Crystals that contain zinc: band gap, formation energy and mean nearest-neighbour distance

Here we have calculated the band gap, formation energy and mean nearest-neighbour distance for 16 crystals that contain zinc, using AM05 as the method and SIESTA 5.4.2 as the program, and collected the results in a table. The mean atomic mass is listed only for comparison, since it can be found from the formula without any calculation.

```
crystal      structure  band gap (eV)  formation energy (eV/atom)  mean nearest-neighbour distance (Å)  mean atomic mass (u)
Ca3ZnO4          Pm-3m           1.29                     -2.6050                                 2.34                  31.2
MgZn2O3         Cmc2_1           1.74                     -1.9380                                 1.97                  33.8
NaZn         CsCl type           0.00                      0.3341                                 3.05                  44.2
ZnSnO3             R-3           1.32                     -1.4793                                 2.05                  46.4
TiZn              R-3m           0.00                     -0.0314                                 2.72                  56.6
Li3ZnAg4         Im-3m           0.00                     -0.1816                                 2.68                  64.7
ZnCd3S4             Pm           1.45                     -0.6319                                 2.44                  66.4
Zn2CdHgS4           Cm           1.03                     -0.5604                                 2.39                  71.5
BaZn2As2        I4/mmm           0.00                     -0.6634                                 2.73                  83.6
CaZn5Te6         P-31m           0.00                     -0.3063                                 2.87                  94.4
TiTa3Zn2Si2       Fmm2           0.00                     -0.2618                                 2.74                  97.2
ZnCd3Te3Se         R3m           0.53                     -0.3350                                 2.67                 108.0
ZnSnTe2         P6_3mc           0.36                     -0.1241                                 2.76                 109.8
HgZnTe2         P6_3mc           0.17                     -0.2128                                 2.71                 130.3
HgZnTe2            R3m           0.33                     -0.2178                                 2.71                 130.3
ZnHg2Te3          P3m1           0.00                     -0.1930                                 2.77                 141.6
```

In most cases, the crystal with the larger band gap of a pair is also the one whose mean nearest-neighbour distance is smaller, so one property tends to fall as the other rises. Not every pair follows the trend, however. ZnSnTe2 has a larger band gap than Li3ZnAg4, with 0.36 eV compared with 0.00 eV, but its mean nearest-neighbour distance of 2.76 Å is larger than the 2.68 Å of Li3ZnAg4. Keep in mind that this kind of calculation does not show whether all of these crystals can be made. Some of them are known only from theory.